Calculated lattice parameter c, longitudinal speed of sound and transverse speed of sound of crystals of space group Fmm2

The following table gathers calculated values of the lattice parameter c, longitudinal speed of sound and transverse speed of sound for 19 crystals of space group Fmm2. All of them come from PBEsol calculations carried out in VASP.

```
crystal	c (Å)	longitudinal speed of sound (km/s)	transverse speed of sound (km/s)
Al2B2P3N	9.770	9.328	5.3
Si3Ge	9.547	6.794	3.8
Al3Cu2Sn	8.616	5.468	3.0
Si2GeSn	10.327	5.137	2.8
MgCu2SiSe2S2	10.434	5.129	2.5
Mg6SbAs2P	12.639	5.127	2.9
AlGaIn2As2P2	11.579	5.003	2.8
Si3Pb	10.412	4.590	2.5
Na4Mg2SeS3	12.896	4.569	2.5
In2CdSnAs2P2	11.888	4.302	2.3
GaCd2AgSe2S2	11.355	3.988	1.8
Na4Mg2Se3S	13.210	3.928	2.1
Ga2Ag2TeSe3	12.475	3.688	1.7
Mg2Hg2Se3S	11.724	3.555	1.6
GaAgHg2Se2S2	11.467	3.504	1.6
Sc2Ag2TeSe3	11.769	3.487	1.1
CsRbPt3S4	13.279	2.344	1.2
Cs2TeBr3Cl3	10.705	2.188	1.2
Cs2SnBr3Cl3	10.627	2.175	1.2
```

Crystals with a higher longitudinal speed of sound mostly show a higher transverse speed of sound too, even if a few do not follow this pattern. A counterexample is provided by MgCu2SiSe2S2 and AlGaIn2As2P2. With a longitudinal speed of sound of 5.129 km/s, MgCu2SiSe2S2 lies above AlGaIn2As2P2 at 5.003 km/s, but its transverse speed of sound, at 2.5 km/s, is lower than the 2.8 km/s found for AlGaIn2As2P2. The longitudinal speed of sound spans a range from 2.175 km/s for Cs2SnBr3Cl3 to 9.328 km/s for Al2B2P3N. For the 3 crystals that contain caesium, the longitudinal speed of sound averages 2.236 km/s. The other crystals in the table average 4.850 km/s.